This table contains 15 lead vacancies. Their maximum gap near the Fermi level, defect formation energy and outward shift of the neighbours were computed with PBEsol in VASP 6.6.1.

\begin{tabular}{lrrrrr}
\hline
crystal & crystal structure & defect & max. gap near the Fermi level (eV) & defect formation energy (eV) & mean outward shift of neighbours (Å) \\
\hline
SiPbC2 & P3m1 & Pb vacancy (site 1 of 2), cell of 31 atoms & 0.21 & -3.35 & -1.414 \\
PbS2 & I4/mcm & Pb vacancy, cell of 23 atoms & 0.36 & 0.65 & 0.025 \\
SnPbTe2 & P4/nmm & Pb vacancy, cell of 31 atoms & 0.21 & 1.42 & -0.022 \\
SnPb4TeS4 & Cm & Pb vacancy (site 1 of 4), cell of 29 atoms & 0.42 & 1.58 & 0.054 \\
SnPb4TeSe4 & R3m & Pb vacancy (site 1 of 4), cell of 29 atoms & 0.35 & 1.66 & 0.047 \\
CdPbTeSe & R3m & Pb vacancy, +3\% biaxial strain in the (0001) plane, cell of 27 atoms & 0.56 & 1.73 & 0.131 \\
SnPb4Te3Se2 & R3m & Pb vacancy (site 2 of 4), cell of 29 atoms & 0.63 & 1.77 & 0.107 \\
PbSnS2 & Amm2 & Pb vacancy, cell of 23 atoms & 0.63 & 1.95 & 0.059 \\
Pb2TeSe & P4mm & Pb vacancy (next to 2 Se and 4 Te), cell of 31 atoms & 0.36 & 2.10 & -0.007 \\
Pb3SeS2 & P-3m1 & Pb vacancy (next to 3 S and 3 Se), cell of 23 atoms & 0.23 & 2.26 & 0.078 \\
ZrTiPb2O6 & Pmm2 & Pb vacancy, cell of 29 atoms & 1.59 & 3.83 & 0.209 \\
NbAlPb2O6 & P4/mmm & Pb vacancy, cell of 29 atoms & 1.15 & 4.15 & 0.044 \\
HfTiPb2O6 & Amm2 & Pb vacancy, cell of 29 atoms & 2.65 & 4.53 & 0.284 \\
HfTi4Pb5O15 & Cm & Pb vacancy (site 4 of 5), cell of 24 atoms & 2.04 & 4.83 & 0.069 \\
TiSnPb2O6 & R3m & Pb vacancy (site 2 of 2), cell of 29 atoms & 2.71 & 4.83 & 0.161 \\
\hline
\end{tabular}

The largest outward shift of the neighbours in the table is found for the Pb vacancy in HfTiPb2O6 (0.284 Å), the smallest for the Pb vacancy in SiPbC2 (-1.414 Å). Crystals with a larger outward shift of the neighbours tend to have a larger maximum gap near the Fermi level as well. An exception is formed by the Pb vacancy in Pb3SeS2 and the Pb vacancy in NbAlPb2O6: the Pb vacancy in Pb3SeS2 has the larger outward shift of the neighbours (0.078 Å against 0.044 Å), yet its maximum gap near the Fermi level is smaller (0.23 eV against 1.15 eV). All defects are taken as neutral. Their energies are given for atoms exchanged with the pure elements.